I ran LDA calculations in CP2K for 20 crystals of space group P3m1, and the table gives the elastic constant C11, elastic constant C13 and shear modulus that came out of them.

```
crystal    C11 (GPa)  C13 (GPa)  shear modulus (GPa)
CdPbI4            38      10.39                 8.62
Cd2HgTe3          69      31.51                14.52
CdHg2Te2S         73      35.24                14.19
GaInTeSe          76      13.51                16.80
Cd4TeSeS2         77      40.60                15.60
Bi2SbTe3          84      31.20                25.92
Mg2HgSeS2         87      38.95                16.59
Bi2SbSe3          95      32.88                27.07
Al3Bi2As          96      27.27                29.42
Ga4TeSe2S         99      11.69                19.09
Ga3InS4          112      12.87                22.02
Ga3SbAs2         121      32.46                38.59
AlIn2P3          134      42.83                37.89
InBAsP           138      45.36                48.58
Al2AsP           147      39.81                44.35
Al2GaAs2P        149      39.11                45.99
Si3Ge2Sn         155      33.45                53.63
AlCuAg           185      89.26                40.70
AlNiCu           254     109.37                63.32
MgSiN2           310      69.23                88.86
```

The shear modulus ranges from 8.62 GPa for CdPbI4 to 88.86 GPa for MgSiN2. As a tendency, the shear modulus and the elastic constant C11 rise together in this table. InBAsP and AlCuAg go against this: with 48.58 GPa against 40.70 GPa, InBAsP has the higher shear modulus, while its elastic constant C11 (138 GPa) is lower than that of AlCuAg (185 GPa). Comparing Bi2SbTe3 with Ga4TeSe2S gives another exception. With 25.92 GPa against 19.09 GPa, the shear modulus of Bi2SbTe3 is higher, whereas its elastic constant C11 is lower: 84 GPa against 99 GPa.